## Computed volume per atom, elastic constant C13, elastic constant C11 and minimum optical phonon frequency for a set of crystals of space group P4/mmm

For 10 crystals of space group P4/mmm, the table reports the volume per atom, elastic constant C13, elastic constant C11 and minimum optical phonon frequency. All entries come from PBE calculations that we run in VASP 6.6.1.

| crystal | volume per atom (Å³) | C13 (GPa) | C11 (GPa) | min. optical phonon at Γ (cm⁻¹) |
|---|---|---|---|---|
| TaNb2AlW4 | 16.78 | 183 | 328.62 | 98.1 |
| Al3RhIr2 | 13.65 | 160 | 345.26 | 89.7 |
| NiCu | 11.35 | 144 | 271.41 | 186.6 |
| LaAl2BiO6 | 10.99 | 127 | 316.99 | -118.9 |
| Al5Ni3Cu2 | 12.58 | 126 | 201.80 | 88.0 |
| Mg2ZnCdO4 | 11.05 | 106 | 223.48 | 104.5 |
| NaLaZr2O6 | 14.15 | 99 | 291.46 | -95.1 |
| AgAuO | 16.50 | 55 | 110.78 | -29.7 |
| YPbPSe | 26.10 | 18 | 123.67 | 35.5 |
| Ca6SbPCl6 | 28.62 | 12 | 81.75 | 54.6 |

The elastic constant C11 and the elastic constant C13 follow a common trend: where the elastic constant C11 is higher, the elastic constant C13 is usually higher too. One exception is NaLaZr2O6: its elastic constant C11 is higher than that of Al5Ni3Cu2 (291.46 GPa against 201.80 GPa), yet its elastic constant C13 is lower (99 GPa against 126 GPa). For the 4 entries that contain aluminium, the average elastic constant C11 comes to 298.17 GPa, while the remaining entries average 183.76 GPa. With 345.26 GPa, Al3RhIr2 reaches the highest elastic constant C11 of the set. Ca6SbPCl6 marks the other end with 81.75 GPa. A minus sign in front of a frequency marks it as imaginary. Such a mode means that the crystal is unstable in the structure listed. The results do not establish that every crystal here can be made, and some are known only from calculations.